Results for crystals that contain indium, shear modulus, mean nearest-neighbour distance, longitudinal speed of sound and Debye temperature

Below are the shear modulus, mean nearest-neighbour distance, longitudinal speed of sound and Debye temperature for 12 crystals that contain indium, calculated with PET-OMat-S as implemented in UPET.

```
crystal         structure  shear modulus (GPa)  mean nearest-neighbour distance (Å)  longitudinal speed of sound (km/s)  elastic Debye temperature (K)
In3CuAu2Sn6         P-3m1                 8.30                                2.866                               2.332                            116
In2Se2S              Imm2                12.26                                2.517                               2.760                            173
In2SeS             Pmn2_1                13.16                                2.587                               2.627                            175
AlIn3Cu2Au2Te8         C2                16.78                                2.678                               3.257                            173
In4SbAs2P              Pm                23.52                                2.659                               3.851                            226
In4SbAsP2             R3m                24.79                                2.633                               3.984                            238
In3As2P             I-4m2                27.58                                2.637                               4.160                            252
In2Ni3Cu3Sb2         Pmm2                31.48                                2.522                               4.121                            254
AlIn3P4             P-43m                34.16                                2.469                               5.168                            326
InNi            CsCl type                38.86                                2.726                               4.224                            275
InAlN2              P-4m2                80.39                                1.992                               6.948                            544
AlGaIn2N4           P-42m                80.95                                1.998                               6.552                            516
```

Of all the entries, InAlN2 shows the highest Debye temperature (544 K) and In3CuAu2Sn6 the lowest (116 K). There is a general tendency for the Debye temperature to be higher where the shear modulus is higher, with some exceptions. The trend breaks for AlIn3Cu2Au2Te8 relative to In2SeS, where a higher shear modulus (16.78 GPa rather than 13.16 GPa) comes with a Debye temperature that is lower, namely 173 K rather than 175 K. The mean Debye temperature is 390 K over the 4 crystals that contain aluminium and 214 K over the others. Keep in mind that this kind of calculation says nothing about whether every one of these crystals can be made. Some are known only on paper.